Below: linear thermal expansion coefficient at 300 K, Poisson's ratio and Young's modulus for 18 crystals that contain zinc, as calculated with PBEsol in VASP 6.6.1.

```
crystal             linear thermal expansion at 300 K (×10⁻⁶/K)  Poisson's ratio  Young's modulus (GPa)
HfZnAu2 (Heusler)                                          11.6            0.431                     66
ZnAg2SnS4 (I-42m)                                           4.1            0.370                     52
MgZn2Se2S (I-4m2)                                           6.0            0.336                     62
ZrZnIr2 (Heusler)                                           7.7            0.335                    224
Cu2ZnSnSe4 (I-42m)                                          7.4            0.332                     67
Zn3CdSe4 (Cm)                                               6.0            0.329                     62
TiZnCu2 (Heusler)                                          12.8            0.326                    155
MgZn2Te3 (P3m1)                                             6.5            0.321                     48
ZnCu2GeS4 (I-42m)                                           7.8            0.317                     94
MgZnBeTe3 (P3m1)                                            6.5            0.311                     53
Zn2TeS (P3m1)                                               8.1            0.305                     70
MgZn2O3 (P-3m1)                                            12.5            0.304                    209
Zn4Te3Se (P-4m2)                                            8.1            0.300                     64
ZnTe (wurtzite)                                             8.0            0.297                     62
Sc2ZnCd (Heusler)                                          12.2            0.286                    103
SrZnPF (P4/nmm)                                            15.8            0.257                     96
YZn5 (P6/mmm)                                              17.0            0.241                    145
Li4Zn4As3P (P-43m)                                         16.0            0.203                    112
```

A larger linear thermal expansion coefficient at 300 K tended to go with a lower Poisson's ratio in this table. HfZnAu2 and MgZnBeTe3 were one exception. Although HfZnAu2 had the larger linear thermal expansion coefficient at 300 K (11.6 ×10⁻⁶/K, against 6.5 ×10⁻⁶/K for MgZnBeTe3), its Poisson's ratio of 0.431 was higher than the 0.311 of MgZnBeTe3. The Poisson's ratio was highest for HfZnAu2 (0.431) and lowest for Li4Zn4As3P (0.203).